Calculated Fermi velocity and density of states near the Fermi level of crystals that contain iridium

I calculated the Fermi velocity and density of states near the Fermi level for 11 crystals that contain iridium with HSE06, using the unnamed plane-wave code, and list the results below. I took the structures from an earlier relaxation at the r2SCAN level. Note on the table: the mean atomic mass is taken from the formula and is not a calculated quantity.

| crystal | mean atomic mass (u) | mean Fermi velocity (×10⁵ m/s) | DOS within 0.2 eV of the Fermi level (states/eV per atom) |
|---|---|---|---|
| TiAlCuIr (F-43m) | 83 | 3.69 | 0.648 |
| ZrTiIrMo (F-43m) | 107 | 4.84 | 0.605 |
| NiIr (R-3m) | 125 | 6.11 | 0.803 |
| TiTaIrMo (F-43m) | 129 | 4.66 | 0.173 |
| TiIrWMo (F-43m) | 130 | 4.37 | 0.536 |
| In2Ir (antifluorite) | 141 | 9.90 | 0.420 |
| NbIr (P4/mmm) | 143 | 7.42 | 0.652 |
| IrRu (R-3m) | 147 | 8.40 | 0.721 |
| RhIr (R-3m) | 148 | 7.90 | 0.823 |
| VIr3 (Cu3Au type) | 157 | 6.98 | 0.324 |
| IrW (P4/mmm) | 188 | 10.19 | 0.317 |

On the whole, the mean atomic mass rises with the Fermi velocity, though not for every pair. In2Ir and VIr3 go against this: In2Ir has the higher Fermi velocity of the two (9.90 ×10⁵ m/s against 6.98 ×10⁵ m/s), yet its mean atomic mass is lower (141 u against 157 u). Another case I noted: the Fermi velocity of ZrTiIrMo is higher than that of TiIrWMo (4.84 ×10⁵ m/s and 4.37 ×10⁵ m/s), while its mean atomic mass, at 107 u, is lower than the 130 u I obtained for TiIrWMo. Mean Fermi velocity: 4.39 ×10⁵ m/s for the 4 crystals that contain titanium, 8.13 ×10⁵ m/s for the rest. The Fermi velocity ranges from 3.69 ×10⁵ m/s for TiAlCuIr to 10.19 ×10⁵ m/s for IrW.